### Calculated work function and density of states near the Fermi level of films that contain molybdenum

The table below gives the work function and density of states near the Fermi level of 9 films that contain molybdenum, calculated with LDA in Quantum ESPRESSO. The geometries were taken from an earlier relaxation with PBEsol.

```
crystal        crystal structure                     film  work function (eV)  DOS within 0.2 eV of the Fermi level (states/eV per atom)
TiMoN2(10-10)              P-3m1                    9.8 Å               4.509                                                        0.4
TaMoCN(11-20)              P-6m2                   10.8 Å               3.748                                                        0.5
TaW2Mo(010)                 Cmm2                   11.3 Å               4.985                                                        0.7
MoSiAs(001)                    –   8 Å, As at the surface               4.964                                                        0.7
TaMo4(0001)                    –  14 Å, Mo at the surface               4.274                                                        0.7
AlMoSi(001)                    –   8 Å, Al at the surface               3.510                                                        0.7
ZrMoN2(11-20)              P-6m2                    4.4 Å               3.924                                                        0.8
MoAs2(100)                I4/mmm                    8.4 Å               4.670                                                        0.8
TiMoN(110)                I4_1md                    4.4 Å               3.951                                                        1.0
```

The work function ranges from 3.510 eV for AlMoSi(001) to 4.985 eV for TaW2Mo(010). In this table the work function and the density of states near the Fermi level show no clear relation.